Films with (11-20) faces: ionisation energy and minimum direct gap

Below are 12 films with (11-20) faces with their ionisation energy and minimum direct gap, all computed at the HSE06 level using VASP 6.6.1. Before these calculations, the crystal structures were relaxed with PBE.

```
crystal,crystal structure,film,ionisation energy (eV),minimum direct gap (eV)
MgGeN2(11-20),P3m1,9.7 Å,5.650,1.9
AlInSbAs(11-20),R3m,8.8 Å,5.331,1.5
InCuTe2(11-20),P3m1,4.4 Å,5.496,1.9
AlAs(11-20),wurtzite,10.1 Å,5.906,2.5
Al3AsP2(11-20),P3m1,3.9 Å,6.394,3.0
Al3As2P(11-20),P3m1,6.0 Å,5.897,1.1
Ca2TeSe(11-20),R-3m,6.5 Å,4.490,1.8
SrMg2N2(11-20),P-3m1,5.5 Å,3.759,1.0
In2SbP(11-20),P3m1,8.9 Å,5.294,1.6
Al2CS(11-20),R3m,5.2 Å,4.852,0.8
HgZnTe2(11-20),P3m1,9.0 Å,5.729,1.9
Cd2SeS(11-20),P3m1,6.4 Å,6.542,2.8
```

In this set, the ionisation energy is highest for Cd2SeS(11-20) (6.542 eV) and lowest for SrMg2N2(11-20) (3.759 eV). As the ionisation energy rises, the minimum direct gap mostly rises too, though not in every case. Compare Al3As2P(11-20) and InCuTe2(11-20): Al3As2P(11-20) has the higher ionisation energy, 5.897 eV against 5.496 eV, yet its minimum direct gap of 1.1 eV is smaller than the 1.9 eV found for InCuTe2(11-20). AlAs(11-20) and Al3As2P(11-20) have nearly the same ionisation energy (5.906 eV and 5.897 eV) but clearly different minimum direct gaps (2.5 eV and 1.1 eV).